**Values of band gap and ionisation energy for single layers**

Below are 9 single layers with their band gap and ionisation energy. All values were calculated with PW91 using GPAW. The crystal structures were relaxed with PBE+D3(BJ) before these calculations.

```
crystal    band gap (eV)  ionisation energy (eV)
ZrSnS4             0.171                    6.53
Hf3TiSe7S          0.333                    5.55
ZrHf3Se7S          0.380                    5.54
TiSeS              0.488                    6.22
Hf2SnS6            0.983                    6.56
PtSe2              1.319                    5.70
MoSe2              1.535                    5.34
WMo2S6             1.800                    5.94
InAgCl4            1.971                    6.47
```

The ionisation energy doesn't follow the band gap in any obvious pattern across this table. At 6.56 eV, the ionisation energy of Hf2SnS6 is the highest ionisation energy here. The lowest ionisation energy is that of MoSe2, at 5.34 eV. The mean ionisation energy is 5.67 eV across the 5 crystals that contain selenium, compared with 6.38 eV across the others.